The table covers 11 boron-doped crystals. For each one it lists the change in volume per atom and distance to the site's neighbours, as calculated in SevenNet with SevenNet-0.

| crystal | crystal structure | defect | change in volume (%) | mean distance to neighbours (Å) |
|---|---|---|---|---|
| SnSiO4 | Cmmm | B-doped, cell of 24 atoms | 3.723 | 1.9500 |
| Nb4C3 | R-3m | B-doped, cell of 28 atoms | 0.729 | 2.2839 |
| TiWSi3C5 | P3m1 | B-doped, cell of 40 atoms | 0.547 | 2.0956 |
| LiNbO2 | P6_3/mmc | B-doped, cell of 32 atoms | 0.311 | 2.2276 |
| Mn3O4 | I4_1/amd | B-doped, cell of 28 atoms | -0.043 | 2.1613 |
| SnO2 | P4_2/mnm | B-doped, cell of 24 atoms | -0.878 | 2.0950 |
| Si3Ge3N8 | R3 | B-doped, cell of 28 atoms | -2.346 | 1.6222 |
| SiGe | P-6m2 | B-doped, cell of 32 atoms | -2.353 | 2.1495 |
| ZnSe | wurtzite | B-doped, cell of 36 atoms | -2.406 | 2.1368 |
| Si2GeN4 | P2_1/m | B-doped, cell of 28 atoms | -2.531 | 1.6207 |
| Si3Sn | Cm | B-doped, cell of 24 atoms | -3.018 | 2.2342 |

The distance to the site's neighbours runs from 1.6207 Å for B-doped Si2GeN4 up to 2.2839 Å for B-doped Nb4C3. If you look for a link between distance to the site's neighbours and change in volume per atom in these data, you will not find a clear one. It helps to group the crystals. Those that contain germanium, 3 in all, have a mean distance to the site's neighbours of 1.7975 Å, while the others come to 2.1481 Å. The distance to the site's neighbours hardly differs between B-doped LiNbO2 (2.2276 Å) and B-doped Si3Sn (2.2342 Å). The change in volume per atom, on the other hand, does: 0.311 % against -3.018 %.